## Crystals of space group P1 compared by band gap and formation energy

For 15 crystals of space group P1, the table gives band gap and formation energy as calculated with LDA in Quantum ESPRESSO.

| crystal | band gap (eV) | formation energy (eV/atom) |
|---|---|---|
| Sc2CdS4 | 2.076 | -1.39 |
| Cs8Mg4SbAs3I4 | 1.019 | -0.95 |
| Zn4AsPH2O10 | 2.797 | -1.80 |
| Sc2Al6Ga3InP12 | 1.481 | -0.53 |
| Zn4Si3GeN8 | 3.292 | -0.97 |
| ZrHf3Te2S2O4 | 1.616 | -2.51 |
| ScAl6Ga3In2P12 | 1.428 | -0.48 |
| ZrSi2GeN4O2 | 3.327 | -1.70 |
| K2Li8TaNbO10 | 4.167 | -2.57 |
| ScAlGa2In2N6 | 1.929 | -0.92 |
| ZrHfW2O10 | 2.102 | -2.98 |
| Li4SiGe3O10 | 3.789 | -2.34 |
| Li4Si3GeO10 | 4.624 | -2.75 |
| Te5Se | 0.000 | 0.00 |
| Si5C7 | 0.827 | 0.68 |

At the top of the range, Si5C7 reaches a formation energy of 0.68 eV/atom. At the bottom stands ZrHfW2O10 with -2.98 eV/atom. The formation energy and the band gap tend to move in opposite directions: a crystal whose formation energy is higher usually has a smaller band gap. Compare Zn4Si3GeN8 with ZrHf3Te2S2O4: Zn4Si3GeN8 has the higher formation energy, -0.97 eV/atom against -2.51 eV/atom, and still its band gap (3.292 eV) is larger than that of ZrHf3Te2S2O4 (1.616 eV). A mean formation energy of -2.38 eV/atom belongs to the 7 crystals that contain oxygen. For the remaining crystals it is -0.57 eV/atom.